Maximum zone-centre phonon frequency without LO shift and mean nearest-neighbour distance computed for a set of crystals of space group Cm

Below are calculated maximum zone-centre phonon frequency without LO shift and mean nearest-neighbour distance for 6 crystals of space group Cm. The method throughout is PBE+D3(BJ), and the code is VASP.

| crystal | max. phonon at Γ, no LO shift (cm⁻¹) | mean nearest-neighbour distance (Å) |
|---|---|---|
| Br2Cl3F3 | 528 | 2.09 |
| P4SeS5 | 443 | 2.23 |
| WMoSe3S | 398 | 2.47 |
| As4P3Br3 | 368 | 2.51 |
| In6Se5S | 267 | 2.62 |
| HgSnSe2 | 207 | 2.66 |

The largest mean nearest-neighbour distance belongs to HgSnSe2, with 2.66 Å, and the smallest mean nearest-neighbour distance to Br2Cl3F3, with 2.09 Å. The order by maximum zone-centre phonon frequency without LO shift is the order by mean nearest-neighbour distance turned upside down, for every crystal in the table.